## Computed volume per atom and density of crystals with the cubic Laves structure that contain copper

Each row is one of 6 crystals with the cubic Laves structure that contain copper, and the columns give the volume per atom and density. The numbers are calculated, using LDA as implemented in SIESTA.

| crystal | volume per atom (Å³) | density (g/cm³) |
|---|---|---|
| NaCu2 | 14.25 | 5.828 |
| MgCu2 | 13.31 | 6.297 |
| Cu2Sn | 14.75 | 9.223 |
| InCu2 | 14.12 | 9.480 |
| Cu2Ag | 12.85 | 10.117 |
| Cu2Pt | 12.10 | 14.734 |

The volume per atom is largest for Cu2Sn (14.75 Å³) and smallest for Cu2Pt (12.10 Å³). In general, a larger volume per atom comes with a lower density in this table, with some exceptions. Cu2Sn and NaCu2 go against the trend. Cu2Sn has the larger volume per atom of the two (14.75 Å³ versus 14.25 Å³), but its density of 9.223 g/cm³ is higher than the 5.828 g/cm³ we get for NaCu2. Compare the mean atomic masses: 81.9 u for Cu2Sn and 50.0 u for NaCu2. The heavier atoms of Cu2Sn more than make up for its larger volume per atom, and because density is mean atomic mass over volume per atom, that explains why Cu2Sn is denser.